Computed band gaps of crystals of space group P-3m1

For 8 crystals of space group P-3m1, the band gaps given here come from G0W0@PBE calculations run in ABINIT. The geometries were relaxed with r2SCAN+D3(BJ) prior to these calculations. Values of mean atomic mass come from the chemical formula rather than from the calculations.

<table>
<tr><th>crystal</th><th>mean atomic mass (u)</th><th>band gap (eV)</th></tr>
<tr><td>HfSnSe4</td><td>102.2</td><td>1.1</td></tr>
<tr><td>ZrSnSe4</td><td>87.6</td><td>0.9</td></tr>
<tr><td>HfSnSe2S2</td><td>86.5</td><td>0.8</td></tr>
<tr><td>ZrSnS4</td><td>56.4</td><td>1.8</td></tr>
<tr><td>CdH2O2</td><td>29.3</td><td>3.5</td></tr>
<tr><td>ZnH2O2</td><td>19.9</td><td>4.7</td></tr>
<tr><td>SiH</td><td>14.5</td><td>3.0</td></tr>
<tr><td>MgH2O2</td><td>11.7</td><td>7.6</td></tr>
</table>

Crystals with a larger band gap mostly have a lower mean atomic mass, though not without exception. HfSnSe4 and HfSnSe2S2 go against this tendency: HfSnSe4 has the larger band gap (1.1 eV against 0.8 eV), yet its mean atomic mass is higher (102.2 u against 86.5 u). The 3 crystals that contain oxygen have a mean band gap of 5.3 eV, the others one of 1.5 eV.